Films that contain indium, calculated density of states near the Fermi level and work function

For 7 films that contain indium, the table gives the density of states near the Fermi level and work function, as calculated with PBE in SIESTA. The crystal structures were relaxed beforehand with PBEsol.

```
crystal        crystal structure                    film  DOS within 0.2 eV of the Fermi level (states/eV per atom)  work function (eV)
InAu3(100)                  Pmmn                   4.7 Å                                                       0.36                4.62
Al6In(100)                  C2/m                   4.7 Å                                                       0.44                3.89
In3Ni2(0001)               P-3m1                  10.6 Å                                                       0.45                3.91
InPd3(100)                     –  8 Å, In at the surface                                                       0.51                4.46
In4Ni(110)                  Ccce                  10.9 Å                                                       0.54                3.74
Ti2InC(11-20)           P6_3/mmc                   4.7 Å                                                       0.85                3.42
Y2In(10-10)             P6_3/mmc                  13.8 Å                                                       1.00                3.00
```

Density of states near the Fermi level and work function mostly run opposite: a higher density of states near the Fermi level usually means a smaller work function. Counterexample: InPd3(100) and Al6In(100). Density of states near the Fermi level: 0.51 states/eV per atom and 0.44 states/eV per atom. Work function: 4.46 eV and 3.89 eV. So InPd3(100) has the higher density of states near the Fermi level and yet the larger work function. Range of the density of states near the Fermi level: from 0.36 states/eV per atom for InAu3(100) to 1.00 states/eV per atom for Y2In(10-10).